**A look at change in volume per atom and distance to the site's neighbours across tin-doped crystals**

So what's in the table: 11 tin-doped crystals, with change in volume per atom and distance to the site's neighbours for each, worked out using r2SCAN+D3(BJ) in the unnamed code.

```
crystal     crystal structure                                                                defect  change in volume (%)  mean distance to neighbours (Å)
InS                      Pnnm                                            Sn-doped, cell of 32 atoms                  -1.0                            2.678
YSc2InN4                I-4m2  Sn-doped, −0.75% biaxial strain in the (001) plane, cell of 40 atoms                  -0.3                            2.275
Al8Se5S3                 P3m1                                            Sn-doped, cell of 48 atoms                   0.0                            2.632
KNbO3                    Amm2                                            Sn-doped, cell of 40 atoms                   0.1                            2.062
ZrO2                   Pca2_1                                            Sn-doped, cell of 24 atoms                   0.2                            2.150
BaTiO3                   Amm2                                            Sn-doped, cell of 40 atoms                   1.0                            2.067
Al6C3N2                  R-3m                                            Sn-doped, cell of 44 atoms                   1.3                            2.108
Nb3Si                   Pm-3n                                            Sn-doped, cell of 32 atoms                   1.6                            2.930
GaCd2AgTe4              I-42m                                            Sn-doped, cell of 32 atoms                   2.1                            2.897
GaInAs2                   R3m                                            Sn-doped, cell of 28 atoms                   2.5                            2.692
ZnO                  wurtzite                                            Sn-doped, cell of 36 atoms                   2.6                            2.176
```

The range of distance to the site's neighbours runs from 2.062 Å for Sn-doped KNbO3 up to 2.930 Å for Sn-doped Nb3Si. If you try to line up change in volume per atom against distance to the site's neighbours here, no pattern really shows up.